# Table of mean nearest-neighbour distance, density of states near the Fermi level and formation energy for crystals that contain germanium

Quantum ESPRESSO was used to calculate the mean nearest-neighbour distance, density of states near the Fermi level and formation energy of 11 crystals that contain germanium with PBE, and the results were entered in the table. The mean atomic mass came from the formula alone and needed no calculation.

| crystal | mean nearest-neighbour distance (Å) | DOS within 0.2 eV of the Fermi level (states/eV per atom) | formation energy (eV/atom) | mean atomic mass (u) |
|---|---|---|---|---|
| Si2GeC (Pmm2) | 2.10 | 0.127 | 0.3731 | 35 |
| Ba2CdGeO5 (Pmm2) | 2.13 | 0.152 | -1.8313 | 60 |
| Ge2Pb5C3 (Imm2) | 2.41 | 0.170 | 1.0434 | 122 |
| CoNi3Si3Ge (Pm) | 2.30 | 0.291 | -0.4374 | 49 |
| Mo2GeC (P-6m2) | 2.32 | 0.438 | -0.0141 | 69 |
| PdGe (zinc blende) | 2.44 | 0.485 | -0.0082 | 90 |
| InGe (CsCl type) | 3.11 | 0.507 | 0.2221 | 94 |
| NiPdGe (P3m1) | 2.43 | 0.526 | -0.2930 | 79 |
| YCoGe5 (P4/mmm) | 2.64 | 0.587 | -0.2304 | 73 |
| SrNi2Ge2 (I4/mmm) | 2.57 | 0.641 | -0.5010 | 70 |
| Ti3CoPd2Ge3 (Amm2) | 2.49 | 0.778 | -0.6381 | 70 |

A larger mean nearest-neighbour distance mostly went together with a higher density of states near the Fermi level. An exception was InGe: its mean nearest-neighbour distance of 3.11 Å was larger than the 2.49 Å of Ti3CoPd2Ge3, yet its density of states near the Fermi level, 0.507 states/eV per atom, was lower than that of Ti3CoPd2Ge3, 0.778 states/eV per atom. Although the mean nearest-neighbour distance of Ge2Pb5C3 (2.41 Å) was close to that of PdGe (2.44 Å), the density of states near the Fermi level differed markedly between them, 0.170 states/eV per atom against 0.485 states/eV per atom. Whether every one of these crystals can be made was not shown by these calculations. Some of them exist only on paper.